We calculate the effective hole mass, mean nearest-neighbour distance and band gap of 9 crystals that contain gallium with optB86b-vdW in VASP, and the table below gives the results.

\begin{tabular}{lrrr}
\hline
crystal & hole mass (mₑ) & mean nearest-neighbour distance (Å) & band gap (eV) \\
\hline
Ga3In3WO12 (R3) & 4.488 & 1.96 & 2.05 \\
GaAlN2 (P3m1) & 0.658 & 1.91 & 2.81 \\
GaInS2 (P-6m2) & 0.364 & 2.45 & 1.00 \\
AlGaSbP (P222\_1) & 0.158 & 2.48 & 0.37 \\
Ga4TeSeS2 (P3m1) & 0.254 & 2.45 & 0.31 \\
AlGa2N3 (I-4m2) & 0.465 & 1.93 & 2.38 \\
Y2Sc5GaN8 (C222) & 0.344 & 2.25 & 0.35 \\
GaBPN (P-6m2) & 0.252 & 1.85 & 0.88 \\
Al3Ga3WO12 (R3) & 2.253 & 1.90 & 3.01 \\
\hline
\end{tabular}

The effective hole mass tends to rise with the band gap: where the band gap is larger, the effective hole mass is mostly larger too. The tendency does not hold for GaAlN2 and Ga3In3WO12. Although GaAlN2 has the larger band gap of the two, 2.81 eV against 2.05 eV, its effective hole mass of 0.658 mₑ is smaller than the 4.488 mₑ of Ga3In3WO12. The band gap ranges from 0.31 eV for Ga4TeSeS2 to 3.01 eV for Al3Ga3WO12. Averaged over the 4 crystals that contain aluminium, the band gap is 2.14 eV, against 0.92 eV for the remaining crystals.